**Minimum direct gap, ionisation energy and electron affinity of films with (001) faces**

Listed here are 16 films with (001) faces with their minimum direct gap, ionisation energy and electron affinity, all calculated at the HSE06 level using VASP 6.6.1. The geometries used here come from an earlier relaxation with PBEsol.

```
crystal        crystal structure                     film  minimum direct gap (eV)  ionisation energy (eV)  electron affinity (eV)
NaAsF6(001)                Fm-3m                    4.0 Å                     7.87                  11.283                    3.43
Ta2O5(001)                  C2/c                    8.0 Å                     4.42                   9.460                    5.08
ZnWO4(001)                     –    7 Å, O at the surface                     3.48                   8.748                    5.30
KF(001)                rock salt                    5.3 Å                     6.62                   7.481                    0.86
HfTiO4(001)                 P2/c                    7.6 Å                     3.80                   7.026                    3.23
TeO2(001)               P4_32_12                    7.4 Å                     4.63                   6.957                    2.33
LiGaO2(001)             I4_1/amd                    6.4 Å                     3.55                   6.765                    3.78
CsCl(001)                      –  14 Å, Cs at the surface                     5.86                   6.738                    0.90
CdS(001)               rock salt                   13.6 Å                     2.43                   5.628                    4.64
ScAlInN3(001)                  –  10 Å, Al at the surface                     0.97                   5.461                    4.49
KSbO2(001)                  C2/c                    9.2 Å                     3.03                   5.149                    2.17
CaTe(001)              rock salt                   18.9 Å                     2.41                   5.074                    2.66
YbH2(001)                   Pnma                    9.8 Å                     3.83                   5.034                    1.26
PbTe(001)              rock salt                   16.1 Å                     1.17                   4.769                    3.60
PbS(001)               rock salt                   14.8 Å                     1.24                   4.599                    3.36
Sc2GaN3(001)              I4/mmm                   19.7 Å                     1.39                   4.122                    2.73
```

Crystals with a higher ionisation energy tend to have a larger minimum direct gap as well. Compare ZnWO4(001) and CsCl(001): 8.748 eV against 6.738 eV for the ionisation energy, but 3.48 eV against 5.86 eV for the minimum direct gap, so the minimum direct gap of ZnWO4(001) is smaller despite its higher ionisation energy. A second case of this kind involves CdS(001) and YbH2(001): with an ionisation energy of 5.628 eV against 5.034 eV, CdS(001) has the higher ionisation energy of the two, but a minimum direct gap of 2.43 eV, which is smaller than the 3.83 eV found for YbH2(001). At the top end, NaAsF6(001) reaches a minimum direct gap of 7.87 eV, and at the bottom end ScAlInN3(001) has 0.97 eV.